We calculated the Debye temperature and maximum zone-centre phonon frequency without LO shift of 14 crystals that contain titanium with SevenNet-l3i5, using SevenNet. The results are listed below.

| crystal | structure | elastic Debye temperature (K) | max. phonon at Γ, no LO shift (cm⁻¹) |
|---|---|---|---|
| Ti3CN2 | C2/m | 846 | 632.0 |
| TiVN2 | Pmm2 | 779 | 653.3 |
| TiTaNbC3 | Pm | 664 | 681.4 |
| ZrTiMo2C4 | C2/m | 659 | 720.3 |
| ZrHf3TiN5 | Imm2 | 495 | 531.8 |
| Hf4TiN5 | R-3m | 461 | 531.6 |
| HfTiCO | R3m | 436 | 636.0 |
| TiNbAl4 | Amm2 | 414 | 343.3 |
| Ti2CuRu | P4/mmm | 351 | 268.8 |
| TiNbW2Si4 | Pmm2 | 344 | 376.9 |
| TiPd7 | Fm-3m | 315 | 237.4 |
| YTi3N | Pm-3m | 273 | 170.5 |
| TiCuSb | P6_3/mmc | 265 | 199.6 |
| HfTiMo2 | P2/m | 213 | 240.1 |

There is a tendency for the maximum zone-centre phonon frequency without LO shift to be higher when the Debye temperature is higher. Ti3CN2 and ZrTiMo2C4 run counter to this tendency. The Debye temperature of Ti3CN2 (846 K) exceeds that of ZrTiMo2C4 (659 K), whereas the maximum zone-centre phonon frequency without LO shift of Ti3CN2 (632.0 cm⁻¹) is lower than that of ZrTiMo2C4 (720.3 cm⁻¹). Of all entries, Ti3CN2 has the highest Debye temperature (846 K) and HfTiMo2 the lowest Debye temperature (213 K).